For 12 point defects in crystals that contain sulfur, the distance to the site's neighbours and maximum gap near the Fermi level were calculated with PBE, using GPAW 26.7.0. The table collects the results.

```
crystal    crystal structure                                         defect  mean distance to neighbours (Å)  max. gap near the Fermi level (eV)
ScCuSO                  Pmm2                                       12.5% Zn                           2.1619                               0.295
AlCuS2                 I-42d                     Si-doped, cell of 32 atoms                           2.3330                               0.995
WS2                        –              Cl-doped, sheet, cell of 36 atoms                           2.5207                               1.669
MgCd2Te2S               Imm2  10% Al, +2% biaxial strain in the (100) plane                           2.5234                               0.594
MoSeS                      –                                  25% Cl, sheet                           2.5351                               1.294
ZrSnS4                     –                                16.7% Ga, sheet                           2.6104                               0.454
In2S3                   R-3c                     Mg-doped, cell of 30 atoms                           2.6115                               0.608
Ge2SeS3                    –              Cl-doped, sheet, cell of 36 atoms                           2.7081                               0.220
LiGaS2                   R3m                     Pb-doped, cell of 28 atoms                           2.7814                               0.466
SnS2                       –              Cl-doped, sheet, cell of 36 atoms                           2.8011                               1.481
In2SeS                     –                                  25% Sb, sheet                           2.8749                               0.987
CaBiS2F                    –                                12.5% Br, sheet                           3.3002                               0.212
```

CaBiS2F with 12.5% Br has the largest distance to the site's neighbours in the table, 3.3002 Å, and ScCuSO with 12.5% Zn has the smallest, at 2.1619 Å. The maximum gap near the Fermi level does not follow the distance to the site's neighbours in any clear way within this set. Pb-doped LiGaS2 and Cl-doped SnS2 have nearly the same distance to the site's neighbours, 2.7814 Å and 2.8011 Å, but clearly different maximum gaps near the Fermi level: 0.466 eV and 1.481 eV.